### Table of calculated effective electron mass and minimum direct gap for crystals that contain arsenic

For 9 crystals that contain arsenic, the effective electron mass and minimum direct gap given in the table were obtained from PBE calculations performed with CP2K. The mean atomic mass requires no calculation, as it is fixed by the chemical formula.

| crystal | mean atomic mass (u) | electron mass (mₑ) | minimum direct gap (eV) |
|---|---|---|---|
| AlInAs2 (Pmn2_1) | 72.9 | 0.04 | 0.3 |
| Li3AsTe4 (I-42m) | 75.8 | 0.46 | 0.5 |
| LiAsSe2 (R-3m) | 60.0 | 0.16 | 1.2 |
| K6NbAsSe8 (R3) | 64.6 | 0.63 | 1.2 |
| Mg4As2O9 (P-3) | 26.1 | 0.34 | 1.4 |
| ScAlAs2 (R3m) | 55.4 | 0.91 | 1.7 |
| NbPb2AsO6 (Amm2) | 67.8 | 0.50 | 1.9 |
| NbAsO4 (Pnna) | 38.6 | 1.04 | 2.8 |
| Al3As2PO12 (C2) | 25.2 | 0.69 | 4.2 |

The effective electron mass is largest for NbAsO4 (1.04 mₑ) and smallest for AlInAs2 (0.04 mₑ). A larger effective electron mass is mostly found in crystals whose minimum direct gap is also larger. This trend does not hold for every pair, however. Of LiAsSe2 and Li3AsTe4, LiAsSe2 has the larger minimum direct gap (1.2 eV against 0.5 eV), yet its effective electron mass (0.16 mₑ) is smaller than that of Li3AsTe4 (0.46 mₑ). Averaged over the 3 crystals that contain niobium, the effective electron mass is 0.72 mₑ, compared with 0.43 mₑ for the others.

Whether each of these crystals can actually be made cannot be decided from such calculations, and some are known only on paper.